Crystals that contain platinum: calculated Fermi velocity, density of states near the Fermi level and maximum atomic spin moment

Here we gather the calculated Fermi velocity, density of states near the Fermi level and maximum atomic spin moment of 10 crystals that contain platinum. Every value was obtained with LDA (VWN) using FLEUR. The structures used here were not relaxed with the same method but had been relaxed beforehand with PBEsol.

| crystal | structure | mean Fermi velocity (×10⁵ m/s) | DOS within 0.2 eV of the Fermi level (states/eV per atom) | max. spin moment of an atom (μB) |
|---|---|---|---|---|
| Ti2VPt | Heusler | 2.315 | 1.1 | 0.001 |
| CoAgPtRu | Pmmm | 2.503 | 1.6 | 1.549 |
| FeNi2Pt | Pmmm | 2.559 | 1.1 | 2.757 |
| Ni2Pt | CdI2 type | 2.796 | 1.6 | 0.709 |
| FeNiPdPt | Pmmm | 3.033 | 1.0 | 3.079 |
| CoPt3 | Cu3Au type | 3.376 | 1.4 | 1.867 |
| CoPdPt | Imm2 | 3.376 | 1.0 | 1.953 |
| FeCoNiPt | Pmmm | 3.500 | 0.8 | 2.788 |
| Fe2NiPt | Pmmm | 3.700 | 0.7 | 2.643 |
| MnPt | P4/mmm | 4.234 | 0.8 | 3.637 |

The two ends of the table in maximum atomic spin moment are MnPt, with 3.637 μB, and Ti2VPt, with 0.001 μB, the former having the largest maximum atomic spin moment and the latter the smallest maximum atomic spin moment. The table suggests that the density of states near the Fermi level runs against the maximum atomic spin moment, so that a larger maximum atomic spin moment generally goes along with a lower density of states near the Fermi level. FeNiPdPt and Fe2NiPt run against this tendency. FeNiPdPt has the larger maximum atomic spin moment (3.079 μB against 2.643 μB), while its density of states near the Fermi level of 1.0 states/eV per atom is higher than the 0.7 states/eV per atom of Fe2NiPt. Among the crystals in the table, 4 contain iron. Their mean maximum atomic spin moment is 2.817 μB, whereas the mean for the others is 1.619 μB.